# Density of states near the Fermi level, maximum shift of a host atom, outward shift of the neighbours and defect formation energy of point defects in crystals that contain silicon

We calculate the density of states near the Fermi level, maximum shift of a host atom, outward shift of the neighbours and defect formation energy of 11 point defects in crystals that contain silicon with PBEsol in VASP 6.6.1 and collect the values in the table below.

```
crystal     crystal structure                                                             defect  DOS within 0.4 eV of the Fermi level (states/eV per atom)  max. shift of a host atom (Å)  mean outward shift of neighbours (Å)  defect formation energy (eV)
Si4GeSn3                  R3m                  Sn-on-Si antisite (site 4 of 4), cell of 32 atoms                                                        0.1                           0.20                                 0.139                           0.2
Pd5PtSi3                 Amm2                  Si-on-Pd antisite (site 2 of 3), cell of 27 atoms                                                        0.2                           0.24                                 0.132                           2.5
TiPdSi2                Pmn2_1  Ti-on-Si antisite (next to 4 Pd, 4 Si and 3 Ti), cell of 32 atoms                                                        0.5                           0.32                                 0.032                          -0.2
Zr4HfTiSi4               P4/m                                       Zr vacancy, cell of 29 atoms                                                        0.8                           0.09                                -0.041                           4.3
Al2CuSiN4               P-6m2                                Al-on-Si antisite, cell of 32 atoms                                                        0.2                           0.11                                 0.091                          -0.1
WMo3Si8                  C2/m                         Si vacancy (site 4 of 4), cell of 35 atoms                                                        0.3                           0.10                                -0.020                           3.2
PdSi                     Pnma                                Si-on-Pd antisite, cell of 32 atoms                                                        0.3                           0.13                                 0.014                           1.6
HfTiSi4                  F222                                       Ti vacancy, cell of 35 atoms                                                        0.4                           0.09                                -0.009                           4.4
TiPt7Si8                   Pm                  Ti-on-Pt antisite (site 3 of 7), cell of 32 atoms                                                        0.4                           0.13                                 0.002                           0.4
Co3NiSi8                Pm-3m                                Ni-on-Si antisite, cell of 24 atoms                                                        0.4                           0.04                                 0.028                           1.3
TaSi2                  P6_222                         Si vacancy (site 1 of 2), cell of 26 atoms                                                        0.3                           0.12                                -0.033                           2.5
```

Crystals with a larger outward shift of the neighbours mostly have a lower defect formation energy. Compare the Si-on-Pd antisite in Pd5PtSi3 with the Ti-on-Pt antisite in TiPt7Si8: the Si-on-Pd antisite in Pd5PtSi3 has the larger outward shift of the neighbours (0.132 Å versus 0.002 Å) but the higher defect formation energy (2.5 eV versus 0.4 eV). The Sn-on-Si antisite in Si4GeSn3 has the largest outward shift of the neighbours in the table, 0.139 Å, and the Zr vacancy in Zr4HfTiSi4 the smallest, -0.041 Å.

All defects here are neutral. Their energies assume that atoms are exchanged with the pure elements.